The following table gathers the elastic constant C13, Debye temperature and mean nearest-neighbour distance of 9 crystals that contain lithium. All values come from calculations with WC, carried out in SIESTA.

```
crystal  structure  C13 (GPa)  elastic Debye temperature (K)  mean nearest-neighbour distance (Å)
CaLiSb      P4/nmm      25.40                          311.1                               2.9458
LiYS2         R-3m      25.44                          393.5                               2.7017
LiPd       WC type      37.22                          323.1                               2.6104
Li2Zn       P6/mmm       7.07                          375.0                               2.5429
LiBeAs      P4/nmm      26.06                          452.5                               2.4271
Li2ZrF6      P-31m      42.81                          482.4                               2.0246
Li2HfF6      P-31m      44.20                          414.4                               2.0094
Li2NbF6      P-31m      44.17                          451.8                               1.9973
LiNbO3         R3c      72.08                          570.5                               1.9287
```

In most cases, a crystal with a larger mean nearest-neighbour distance has a lower elastic constant C13, though this should be read as a tendency rather than a strict rule. Looking closely, LiYS2 and Li2Zn do not fit the pattern. The mean nearest-neighbour distance is 2.7017 Å for LiYS2 and 2.5429 Å for Li2Zn, while the elastic constant C13 is 25.44 GPa for LiYS2 and 7.07 GPa for Li2Zn, so the elastic constant C13 of LiYS2 is higher. In the table, CaLiSb has the largest mean nearest-neighbour distance and LiNbO3 the smallest, with values of 2.9458 Å and 1.9287 Å respectively.